### Crystals of space group Fmm2 and their calculated lattice parameter a and Poisson's ratio

The following values are calculated, not measured: lattice parameter a and Poisson's ratio for 6 crystals of space group Fmm2, obtained with MACE-MPA-0+D3(BJ) in MACE.

| crystal | a (Å) | Poisson's ratio |
|---|---|---|
| ZrHf2TiBr4N4 | 7.015 | 0.22 |
| Sc7AlN8 | 7.314 | 0.31 |
| Cu2WSe2S2 | 7.599 | 0.19 |
| BaZrHfSnO6 | 8.386 | 0.31 |
| Zn2Cd2TeSe3 | 8.427 | 0.35 |
| Zn2Cd2Te3Se | 8.735 | 0.35 |

The Poisson's ratio and the lattice parameter a broadly rise together. Crystals with a higher Poisson's ratio mostly also have a larger lattice parameter a. This does not hold for ZrHf2TiBr4N4 and Cu2WSe2S2. Although the Poisson's ratio of ZrHf2TiBr4N4 is higher (0.22 compared with 0.19), its lattice parameter a is smaller (7.015 Å compared with 7.599 Å).